The table lists the distance to the site's neighbours and change in volume per atom of 17 point defects in crystals that contain gallium, calculated with PBEsol in VASP 6.6.1.

| crystal | crystal structure | defect | mean distance to neighbours (Å) | change in volume (%) |
|---|---|---|---|---|
| AlGa2Sb2P | P3m1 | Pb-doped, cell of 24 atoms | 2.862 | 2.9 |
| Ga2InSb3 | P3m1 | Sn-doped, cell of 24 atoms | 2.829 | 1.1 |
| Ga4Sb3P | P-43m | 16.7% Te | 2.727 | 1.7 |
| Al3Ga2SbAs4 | R3m | Sn-doped, cell of 30 atoms | 2.723 | 1.7 |
| AlGa2SbAs2 | Pmn2_1 | Sn-doped, cell of 24 atoms | 2.617 | -0.1 |
| AlGaAsP | R3m | In-doped, cell of 28 atoms | 2.558 | 1.5 |
| GaIr | CsCl type | Si-doped, cell of 32 atoms | 2.557 | -0.3 |
| GaAlP2 | R3m | Ge-doped, +4.5% biaxial strain in the (0001) plane, cell of 28 atoms | 2.472 | -0.1 |
| BaCaGa4O8 | Imm2 | 6.25% Cl | 2.350 | 5.7 |
| GaP | wurtzite | 5.56% Zn | 2.334 | -0.3 |
| ZrGaH3 | Cmcm | N-doped, cell of 30 atoms | 2.260 | 5.4 |
| ScGaIn2N4 | P3m1 | Cd-doped, cell of 32 atoms | 2.243 | 1.8 |
| GaIn7N8 | P3m1 | 4.76% Pb | 2.209 | 0.8 |
| Al3Ga2In3N8 | Pm | 12.5% C | 2.046 | 1.8 |
| Al2Ga4P3N3 | P3m1 | 16.7% C | 2.029 | 0.4 |
| AlGa6InN8 | P-42m | 6.25% C | 2.015 | 0.6 |
| Ga2InN3 | I-4m2 | 6.67% C, +2% biaxial strain in the (001) plane | 1.992 | 0.3 |

The distance to the site's neighbours does not follow the change in volume per atom in any clear way here.